Outward shift of the neighbours and gap between filled and empty levels in selenium vacancies in crystals that contain selenium

The outward shift of the neighbours and gap between filled and empty levels of 8 selenium vacancies in crystals that contain selenium follow. They were calculated with VASP, using LDA.

```
crystal    crystal structure                                                       defect  mean outward shift of neighbours (Å)  gap between filled and empty levels (eV)
CdSe                wurtzite                                 Se vacancy, cell of 35 atoms                                 -0.47                                      1.23
CdHgTeSe                P3m1                                 Se vacancy, cell of 35 atoms                                 -0.31                                      0.24
MgHgSe2                 P3m1         Se vacancy (next to 3 Hg and 1 Mg), cell of 35 atoms                                 -0.19                                      0.88
Se                    P3_121                                 Se vacancy, cell of 26 atoms                                 -0.11                                      0.00
SnPb2Se3                P2/m                   Se vacancy (site 2 of 4), cell of 23 atoms                                 -0.10                                      0.00
ScBiTeSeS                  –  Se vacancy (next to 2 Bi and 1 Sc), sheet, cell of 19 atoms                                 -0.01                                      0.12
SrSe               rock salt                                 Se vacancy, cell of 31 atoms                                  0.01                                      0.00
HfSeS                      –                          Se vacancy, sheet, cell of 35 atoms                                  0.35                                      0.00
```

As a rule, the outward shift of the neighbours is smaller where the gap between filled and empty levels is larger. The rule is not strict. Not every pair fits. For the Se vacancy in ScBiTeSeS the gap between filled and empty levels is 0.12 eV and the outward shift of the neighbours is -0.01 Å. For the Se vacancy in Se they are 0.00 eV and -0.11 Å. The outward shift of the neighbours of the Se vacancy in ScBiTeSeS is larger, although its gap between filled and empty levels is larger.